This log entry collects the mean nearest-neighbour distance, density and formation energy of 13 crystals that contain nickel, calculated at the LDA level in SIESTA.

```
crystal        structure  mean nearest-neighbour distance (Å)  density (g/cm³)  formation energy (eV/atom)
NiCu7               C2/m                                2.465            9.769                       0.003
Ni3Sn2Sb          P6/mmm                                2.580            9.029                      −0.115
InNi3Sn2          P6/mmm                                2.575            9.008                      −0.207
NiCuPdSn            Pmmm                                2.626           10.576                      −0.213
Al4Ni2CuAg        P4/mmm                                2.514            6.570                      −0.398
Al5Ni4Cu           P-6m2                                2.442            6.004                      −0.433
CoNi3RuSi10         Imm2                                2.310            5.249                      −0.495
NiS            NiAs type                                2.324            6.030                      −0.540
HfNi2        cubic Laves                                2.524           12.780                      −0.550
Ni5Pd3Si8             Cm                                2.293            6.884                      −0.562
Ni3PdSi4              Pm                                2.280            6.690                      −0.582
NiPdIr2Si4            Pm                                2.359           10.182                      −0.667
NiPt2RuSi4            Pm                                2.356           10.111                      −0.697
```

Crystals with a higher formation energy tend to have a larger mean nearest-neighbour distance as well, though not in every case. An exception is NiCu7 against NiCuPdSn. Its formation energy is higher (0.003 eV/atom against −0.213 eV/atom), yet its mean nearest-neighbour distance is smaller (2.465 Å against 2.626 Å). Also off the trend are Al5Ni4Cu and HfNi2. The formation energy of Al5Ni4Cu is higher (−0.433 eV/atom against −0.550 eV/atom), while its mean nearest-neighbour distance is smaller than that of HfNi2 (2.442 Å against 2.524 Å). The highest formation energy in the table belongs to NiCu7 (0.003 eV/atom), the lowest formation energy to NiPt2RuSi4 (−0.697 eV/atom). Mean formation energy: −0.178 eV/atom for the 3 crystals that contain tin, −0.492 eV/atom for all others.